Calculations with PBEsol in VASP 6.6.1 provided the minimum direct gap and surface energy of the 16 films that contain sulfur listed here.

| crystal | crystal structure | film | minimum direct gap (eV) | surface energy (J/m²) |
|---|---|---|---|---|
| AlAuS3(010) | Cc | 22.5 Å | 0.29 | 0.312 |
| Ge5Te2Se2S(010) | Cm | 8.0 Å | 0.74 | 0.302 |
| Ge2SeS(010) | Cm | 5.8 Å | 0.75 | 0.427 |
| Pb2TeS(010) | C2/m | 17.6 Å | 0.76 | 0.313 |
| Hg5Te4S(100) | Imm2 | 6.8 Å | 0.77 | 0.195 |
| AlGaS3(100) | C2/m | 7.6 Å | 0.83 | 0.131 |
| Pb4SeS3(11-20) | R-3m | 8.4 Å | 1.29 | 0.355 |
| LiGaS2(10-10) | P-3m1 | 18.3 Å | 1.42 | 0.508 |
| Ag2SO4(010) | Fddd | 8.5 Å | 1.46 | 0.248 |
| Cd5TeSe2S2(100) | Imm2 | 8.6 Å | 1.50 | 0.325 |
| Zn3TeSeS(100) | Imm2 | 6.1 Å | 1.52 | 0.408 |
| Zn2SeS(10-10) | P6_3mc | 13.4 Å | 1.53 | 0.508 |
| NaLiS2(010) | C2/m | 9.2 Å | 1.54 | 0.445 |
| CuAgS(010) | Pnma | 5.9 Å | 1.66 | 0.349 |
| Mg2Zn2Te3S(010) | Cm | 4.3 Å | 2.74 | 0.271 |
| LiZnPS4(100) | I-4 | 8.6 Å | 2.75 | 0.313 |

No clear link between the minimum direct gap and the surface energy is apparent in these data. Averaged over the 4 crystals that contain zinc, the minimum direct gap is 2.14 eV, compared with 1.08 eV for the rest. Among these crystals, the minimum direct gap is largest for LiZnPS4(100), at 2.75 eV, and smallest for AlAuS3(010), at 0.29 eV.